## Density of states near the Fermi level and outward shift of the neighbours across a set of point defects in crystals that contain oxygen

The workflow computed density of states near the Fermi level and outward shift of the neighbours for 7 point defects in crystals that contain oxygen. It used r2SCAN as the method and VASP as the program. The results are collected in the following table.

| crystal | crystal structure | defect | DOS within 0.4 eV of the Fermi level (states/eV per atom) | mean outward shift of neighbours (Å) |
|---|---|---|---|---|
| IrRuO4 | P-42_1m | Ir vacancy, cell of 23 atoms | 0.5 | 0.2 |
| HfTiCO | R3m | Hf vacancy, cell of 27 atoms | 0.3 | 0.1 |
| TaWO4 | P-42_1m | Ta vacancy, cell of 23 atoms | 0.3 | 0.1 |
| Sr3AlO | Pm-3m | Al vacancy, cell of 39 atoms | 0.5 | 0.1 |
| Zr4O | Pm-3m | Zr vacancy (14-fold site), cell of 39 atoms | 0.8 | 0.0 |
| Mg2ZnHgO4 | P4/mmm | Zn-on-Mg antisite, cell of 32 atoms | 0.1 | 0.0 |
| Ti3NbO8 | Pmm2 | O vacancy (site 5 of 6), cell of 23 atoms | 0.4 | 0.0 |

Of all crystals in the table, the Zr vacancy in Zr4O has the highest density of states near the Fermi level, with 0.8 states/eV per atom. The Zn-on-Mg antisite in Mg2ZnHgO4 has the lowest, with 0.1 states/eV per atom. In this table, the density of states near the Fermi level and the outward shift of the neighbours show no clear relation.